For 16 films that contain scandium, the electron affinity, band gap and ionisation energy were calculated with LDA, using CP2K. The results are collected in the table that follows. The atomic positions and cell shapes come from a prior relaxation at the PBEsol level.

| crystal | crystal structure | film | electron affinity (eV) | band gap (eV) | ionisation energy (eV) |
|---|---|---|---|---|---|
| Sc2Ni2SnTe(11-20) | R3m | 4.3 Å | 3.70 | 0.247 | 3.95 |
| ScN(110) | rock salt | 9.5 Å | 3.39 | 0.297 | 3.69 |
| Sc3In2N5(110) | I4/mmm | 4.5 Å | 3.88 | 0.551 | 4.43 |
| ScIn2Cu3O6(010) | C2/m | 14.8 Å | 4.13 | 0.619 | 4.74 |
| Sc3Ga2N5(110) | I4/mmm | 8.8 Å | 3.61 | 0.677 | 4.29 |
| Sc3AlInN5(110) | I4mm | 4.4 Å | 3.45 | 0.680 | 4.13 |
| Sc2AlN3(100) | Cmc2_1 | 16.0 Å | 2.14 | 0.871 | 3.02 |
| Sc3AlN4(010) | C2/m | 6.2 Å | 2.90 | 0.918 | 3.81 |
| ScGaN2(10-10) | R-3m | 5.4 Å | 2.94 | 0.940 | 3.88 |
| Sc2InN3(010) | Immm | 4.5 Å | 3.14 | 1.385 | 4.52 |
| ScAlGaN3(110) | I4mm | 8.6 Å | 2.94 | 1.536 | 4.47 |
| ScInO3(100) | C2/m | 17.2 Å | 4.54 | 1.982 | 6.52 |
| ScAl2InO6(010) | P2_1/c | 7.7 Å | 4.28 | 2.272 | 6.55 |
| ScAlN2(11-20) | P3m1 | 6.7 Å | 2.36 | 2.306 | 4.67 |
| LaYSc2O6(010) | Cm | 3.5 Å | 2.71 | 2.834 | 5.55 |
| ScGaO3(100) | C2/m | 6.3 Å | 3.46 | 3.564 | 7.02 |

There is a general tendency for the ionisation energy to be higher where the band gap is larger. The tendency does not hold everywhere. For Sc3AlN4(010), the band gap is 0.918 eV, above the 0.551 eV of Sc3In2N5(110), but the ionisation energy of Sc3AlN4(010), 3.81 eV, is lower than that of Sc3In2N5(110), 4.43 eV. Averaged over the 5 crystals that contain oxygen, the band gap is 2.254 eV. For the remainder, the average is 0.946 eV. A close match in band gap does not guarantee a close match in ionisation energy. ScAl2InO6(010) and ScAlN2(11-20) lie at 2.272 eV and 2.306 eV in the one, yet at 6.55 eV and 4.67 eV in the other. Among these crystals, ScGaO3(100) has the largest band gap, at 3.564 eV, and Sc2Ni2SnTe(11-20) the smallest, at 0.247 eV.